For 16 titanium-doped crystals, we calculated the maximum atomic spin moment and density of states near the Fermi level with PBEsol, using VASP, and collect the results in the following table.

| crystal | crystal structure | defect | max. spin moment of an atom (μB) | DOS within 0.4 eV of the Fermi level (states/eV per atom) |
|---|---|---|---|---|
| TaSi4C5 | P3m1 | Ti-doped, cell of 40 atoms | 0.2 | 0.190 |
| InAgS2 | P3m1 | Ti-doped, cell of 36 atoms | 0.2 | 0.251 |
| CaSi2 | R-3m | Ti-doped, cell of 24 atoms | 0.8 | 0.289 |
| Hf5VC2N4 | Cm | Ti-doped, cell of 36 atoms | 1.1 | 0.315 |
| MnB2 | P6/mmm | Ti-doped, cell of 24 atoms | 2.2 | 0.345 |
| Hf4N3 | R3m | Ti-doped, cell of 28 atoms | 0.1 | 0.426 |
| HfVO4 | Cmmm | Ti-doped, cell of 24 atoms | 1.0 | 0.428 |
| Al2NiO4 | spinel | Ti-doped, cell of 28 atoms | 1.5 | 0.446 |
| AuSn | NiAs type | Ti-doped, cell of 32 atoms | 0.7 | 0.447 |
| V2AlO4 | Imma | Ti-doped, cell of 28 atoms | 2.3 | 0.489 |
| V2O3 | R-3c | Ti-doped, cell of 40 atoms | 1.2 | 0.519 |
| MnGaCo2 | Heusler | Ti-doped, cell of 32 atoms | 2.7 | 0.574 |
| Cr2FeS4 | spinel | Ti-doped, cell of 28 atoms | 2.7 | 0.604 |
| CrIr3 | Cu3Au type | Ti-doped, cell of 32 atoms | 1.7 | 0.758 |
| ScTe | NiAs type | Ti-doped, cell of 36 atoms | 0.9 | 0.796 |
| MnFeNi6 | Fm-3m | Ti-doped, cell of 32 atoms | 3.1 | 0.868 |

The density of states near the Fermi level ranges from 0.190 states/eV per atom for Ti-doped TaSi4C5 to 0.868 states/eV per atom for Ti-doped MnFeNi6. Looking down the table, one sees that the density of states near the Fermi level mostly follows the maximum atomic spin moment: crystals with a larger maximum atomic spin moment usually have a higher density of states near the Fermi level. The trend does not hold for Ti-doped MnB2 and Ti-doped ScTe. Although Ti-doped MnB2 has the larger maximum atomic spin moment of the two (2.2 μB against 0.9 μB), its density of states near the Fermi level is lower than that of Ti-doped ScTe (0.345 states/eV per atom against 0.796 states/eV per atom). The tendency is broken again by Ti-doped Hf5VC2N4 and Ti-doped AuSn. For Ti-doped Hf5VC2N4 we find a larger maximum atomic spin moment than for Ti-doped AuSn, namely 1.1 μB against 0.7 μB, and yet a density of states near the Fermi level of 0.315 states/eV per atom, which is lower than the 0.447 states/eV per atom found for Ti-doped AuSn.